The table below lists the density of states near the Fermi level and mean nearest-neighbour distance of 14 films with (010) faces that contain nitrogen. I calculated all values with r2SCAN in VASP.

```
crystal         crystal structure    film  DOS within 0.2 eV of the Fermi level (states/eV per atom)  mean nearest-neighbour distance (Å)
ZrHf3N4(010)                 C2/m   4.8 Å                                                      0.647                                 2.18
Nb2CrCN2(010)                Imm2   4.3 Å                                                      0.380                                 2.08
HfTi4N5(010)                 Immm   6.4 Å                                                      0.392                                 2.09
Zr3HfNbN5(010)               Imm2   6.8 Å                                                      0.341                                 2.19
ZrTiNbN3(010)                Imm2   8.8 Å                                                      0.420                                 2.15
ZrHf4N5(010)                 Immm   4.5 Å                                                      0.466                                 2.20
TiMo3N2(010)                 Imm2   8.4 Å                                                      0.549                                 2.07
Ti2Mo2CN(010)                Imm2   6.3 Å                                                      0.825                                 2.03
Ti3CN2(010)                  Cmmm  12.7 Å                                                      0.354                                 2.08
Zr2NbCN2(010)                Imm2   4.5 Å                                                      0.413                                 2.18
HfTi2CN2(010)                Imm2   8.7 Å                                                      0.281                                 2.09
Zr2Hf3N5(010)                Immm   6.8 Å                                                      0.406                                 2.20
ZrHf2TiN4(010)               C2/m   6.3 Å                                                      0.499                                 2.08
Ta5NbC3N3(010)               Amm2   9.1 Å                                                      0.392                                 2.05
```

The density of states near the Fermi level tells me little about the mean nearest-neighbour distance here. The two do not seem to be related in any clear way. If I sort the table by density of states near the Fermi level, Ti2Mo2CN(010) comes out on top at 0.825 states/eV per atom and HfTi2CN2(010) at the bottom at 0.281 states/eV per atom.